## Calculated mean nearest-neighbour distance and surface energy of films with (001) faces

Listed below are 10 films with (001) faces, each with its mean nearest-neighbour distance and surface energy as calculated with PBEsol in GPAW 26.7.0.

| crystal | crystal structure | film | mean nearest-neighbour distance (Å) | surface energy (J/m²) |
|---|---|---|---|---|
| Ge3Sn4(001) | C2/m | 12.3 Å | 2.81 | 0.41 |
| CsBr(001) | rock salt | 3.6 Å | 3.60 | 0.10 |
| HfTiO4(001) | P2_1 | 5.1 Å | 1.89 | 2.55 |
| Zn(001) | fcc | 7.7 Å | 2.70 | 1.08 |
| ZrO2(001) | P2_1/c | 10.4 Å | 2.01 | 1.54 |
| ZnBi(001) | Pbca | 4.1 Å | 2.59 | 0.34 |
| PdPtTe4(001) | P2_1/c | 10.0 Å | 2.68 | 0.44 |
| KNaTe(001) | Pnma | 4.6 Å | 3.10 | 0.25 |
| Ti2Pd3(001) | Cmcm | 4.6 Å | 2.51 | 1.74 |
| CdO(001) | rock salt | 16.5 Å | 2.34 | 0.68 |

Between HfTiO4(001) and CsBr(001) lies the full spread in mean nearest-neighbour distance, from 1.89 Å to 3.60 Å. In general, a larger mean nearest-neighbour distance goes with a lower surface energy, though not in every case. For Zn(001), the mean nearest-neighbour distance of 2.70 Å exceeds the 2.59 Å of ZnBi(001), yet its surface energy is higher, 1.08 J/m² against 0.34 J/m², contrary to the trend.